The table below gives the substitution energy, distance to the site's neighbours and change in volume per atom of 6 molybdenum-doped crystals that contain oxygen, all calculated with PBEsol in Quantum ESPRESSO 7.5.

| crystal | crystal structure | defect | substitution energy (eV) | mean distance to neighbours (Å) | change in volume (%) |
|---|---|---|---|---|---|
| CaWO4 | I4_1/a | Mo-doped, cell of 24 atoms | 0.47 | 1.78 | -0.1 |
| WO3 | P4/nmm | Mo-doped, −1% biaxial strain in the (001) plane, cell of 32 atoms | 0.81 | 1.85 | 0.2 |
| In3BiO6 | R3 | Mo-doped, cell of 30 atoms | 0.82 | 2.09 | -1.0 |
| Li2ZrWO6 | R3 | Mo-doped, cell of 40 atoms | 0.95 | 1.92 | -0.1 |
| V2AlAuO7 | C2 | Mo-doped, cell of 33 atoms | 2.16 | 1.81 | 1.1 |
| K2TaNbO6 | P4/mmm | Mo-doped, cell of 40 atoms | 3.36 | 1.95 | -0.7 |

On the whole, the change in volume per atom is smaller where the distance to the site's neighbours is larger. The tendency does not hold for Mo-doped WO3 and Mo-doped CaWO4. With a distance to the site's neighbours of 1.85 Å, Mo-doped WO3 exceeds Mo-doped CaWO4 (1.78 Å), while its change in volume per atom of 0.2 % is larger than the -0.1 % of Mo-doped CaWO4. A mean distance to the site's neighbours of 1.85 Å is found for the 3 crystals that contain tungsten, and one of 1.95 Å for the remainder. The defects are neutral, and their energies are for atoms exchanged with the pure elements.